Calculated mean nearest-neighbour distance and surface energy of films that contain strontium

The table below lists the mean nearest-neighbour distance and surface energy of 9 films that contain strontium, calculated with PET-OMat-S in UPET.

| crystal | crystal structure | film | mean nearest-neighbour distance (Å) | surface energy (J/m²) |
|---|---|---|---|---|
| SrScSi4(100) | I-4m2 | 6.3 Å | 2.5486 | 0.650 |
| SrZnPF(100) | P4/nmm | 4.0 Å | 2.3870 | 0.586 |
| SrCo2SeC(100) | I4mm | 3.6 Å | 2.1222 | 0.868 |
| SrCa5(100) | C2/m | 13.0 Å | 3.8601 | 0.342 |
| SrCoGe2O6(001) | C2/c | 5.3 Å | 1.8464 | 0.893 |
| SrZrBi2(11-20) | R-3m | 6.5 Å | 3.0561 | 0.605 |
| SrB6(110) | Pm-3m | 5.9 Å | 1.8757 | 2.577 |
| SrMoO4(001) | I4_1/a | 9.1 Å | 1.9110 | 0.369 |
| SrF2(111) | fluorite | 16.9 Å | 2.5259 | 0.357 |

SrB6(110) shows the highest surface energy in the table (2.577 J/m²), while the lowest belongs to SrCa5(100) (0.342 J/m²). As a rule, though with some exceptions, the crystals with the larger mean nearest-neighbour distances have the lower surface energies. Not every pair follows the pattern. For SrScSi4(100) and SrMoO4(001), the mean nearest-neighbour distances are 2.5486 Å and 1.9110 Å, so SrScSi4(100) has the larger mean nearest-neighbour distance, yet the surface energies are 0.650 J/m² and 0.369 J/m², and the surface energy of SrScSi4(100) is the higher one. A further case of this kind is SrZrBi2(11-20) compared with SrF2(111). Although SrZrBi2(11-20) has the larger mean nearest-neighbour distance of the two, at 3.0561 Å against 2.5259 Å, its surface energy is higher, at 0.605 J/m² against 0.357 J/m².